## Band gap and mean nearest-neighbour distance of selected sheets that contain aluminium

For 12 sheets that contain aluminium, the band gap and mean nearest-neighbour distance given below were computed with VASP at the rev-vdW-DF2 level.

| crystal | form | band gap (eV) | mean nearest-neighbour distance (Å) |
|---|---|---|---|
| AlBCO | 5 layers | 0.0 | 1.7117 |
| Al2Ge2S5 | 2 layers | 0.0 | 2.5160 |
| AlGaO3 | 2 layers | 0.0 | 1.8346 |
| AlCuSb4Te8 | 2 layers | 0.0 | 2.8953 |
| AlGe2SbSe5 | single layer | 0.7 | 2.7290 |
| Mg2Al2Se5 | 2 layers | 1.2 | 2.4748 |
| Al8Te2Se3S3 | 2 layers | 1.2 | 2.4428 |
| AlSe | 5 layers | 1.3 | 2.4737 |
| Al2TeSe | single layer | 1.6 | 2.5636 |
| AlInTeSe | single layer | 1.9 | 2.6776 |
| AlB5N6 | 2 layers | 2.7 | 1.4886 |
| AlCl3 | 2 layers | 5.3 | 2.3327 |

No consistent trend connects the mean nearest-neighbour distance with the band gap in the present data.